# Crystals with the zinc-blende structure: Fermi velocity, lattice parameter a and density

This table contains calculated values of the Fermi velocity, lattice parameter a and density for 6 crystals with the zinc-blende structure. The calculations were made with LDA in CP2K. Mean atomic masses are taken from the chemical formula and are not results of the calculations.

| crystal | mean Fermi velocity (×10⁵ m/s) | mean atomic mass (u) | a (Å) | density (g/cm³) |
|---|---|---|---|---|
| HS | 7.2 | 17 | 4.31 | 2.7 |
| VN | 2.5 | 32 | 4.35 | 5.2 |
| CuO | 3.0 | 40 | 4.43 | 6.1 |
| FeO | 1.7 | 36 | 4.48 | 5.3 |
| NiSb | 7.0 | 90 | 5.58 | 6.9 |
| BiI | 3.7 | 168 | 7.36 | 5.6 |

The Fermi velocity ranges from 1.7 ×10⁵ m/s for FeO to 7.2 ×10⁵ m/s for HS. No systematic connection between the Fermi velocity and the lattice parameter a can be made out from the values listed.